In the table below are the minimum optical phonon frequency and estimated Vickers hardness of 12 crystals of space group Cm. These values were not taken from elsewhere but calculated by us with SevenNet-0 in SevenNet 0.13.0.

\begin{tabular}{lrr}
\hline
crystal & min. optical phonon at Γ (cm⁻¹) & estimated Vickers hardness (GPa) \\
\hline
Si7Ge3 & 95.5 & 6 \\
In3SbAs2 & 37.9 & 2 \\
Ge11Sn & 40.7 & 2 \\
Si10GeSn & 82.3 & 6 \\
AlGaInAs3 & 66.3 & 4 \\
AlGaIn2Sb4 & 41.1 & 2 \\
Si3GeSn6 & 39.2 & 2 \\
SiGe8Sn & 43.7 & 2 \\
Si2Ge2Sn & 56.2 & 3 \\
Al3SbAsP & 81.3 & 4 \\
Ga2In2SbP3 & 36.1 & 3 \\
Al2In3As5 & 51.4 & 3 \\
\hline
\end{tabular}

The table suggests that a higher minimum optical phonon frequency goes, more often than not, with a higher estimated Vickers hardness. The comparison between AlGaIn2Sb4 and Ga2In2SbP3 runs the other way. Although the minimum optical phonon frequency of AlGaIn2Sb4 is higher, at 41.1 cm⁻¹ against 36.1 cm⁻¹, its estimated Vickers hardness is lower, at 2 GPa against 3 GPa.

Si10GeSn and Al3SbAsP have almost the same minimum optical phonon frequency (82.3 cm⁻¹ and 81.3 cm⁻¹), yet their estimated Vickers hardness differs clearly, at 6 GPa and 4 GPa. The minimum optical phonon frequency ranges from 36.1 cm⁻¹ for Ga2In2SbP3 up to 95.5 cm⁻¹ for Si7Ge3.